## Computed density and mean nearest-neighbour distance of selected crystals of space group Cm

Using VASP with PBE, the density and mean nearest-neighbour distance of 10 crystals of space group Cm were calculated, and they are listed in the following table. The column for mean atomic mass follows from the formula of each crystal and does not depend on the calculations.

| crystal | density (g/cm³) | mean nearest-neighbour distance (Å) | mean atomic mass (u) |
|---|---|---|---|
| InGe2SbTe5 | 5.749 | 2.818 | 113 |
| GaIn2Sb2As | 5.358 | 2.633 | 103 |
| Ga4Sb3As | 5.249 | 2.598 | 90 |
| AlGaInSb2As | 4.912 | 2.609 | 88 |
| Al5InSb6 | 4.351 | 2.706 | 82 |
| GaIn4As2P3 | 4.849 | 2.536 | 77 |
| AlB6Sb7 | 5.631 | 2.316 | 67 |
| Al5Ni2Cu2Ir | 6.809 | 2.456 | 57 |
| CaZnO2 | 3.940 | 2.052 | 34 |
| TiSiSN2 | 3.080 | 1.859 | 27 |

The mean nearest-neighbour distance ranges from 1.859 Å for TiSiSN2 to 2.818 Å for InGe2SbTe5. As a tendency, the mean atomic mass increases with the mean nearest-neighbour distance, so crystals with a larger mean nearest-neighbour distance mostly show a higher mean atomic mass. Al5InSb6 goes against this tendency: its mean nearest-neighbour distance is larger than that of Ga4Sb3As (2.706 Å against 2.598 Å), yet its mean atomic mass is lower (82 u against 90 u). PBE usually gives volumes slightly larger than measured, and so densities slightly too low. Some of the crystals considered here exist only on paper, and the calculations do not show whether all of them can be made.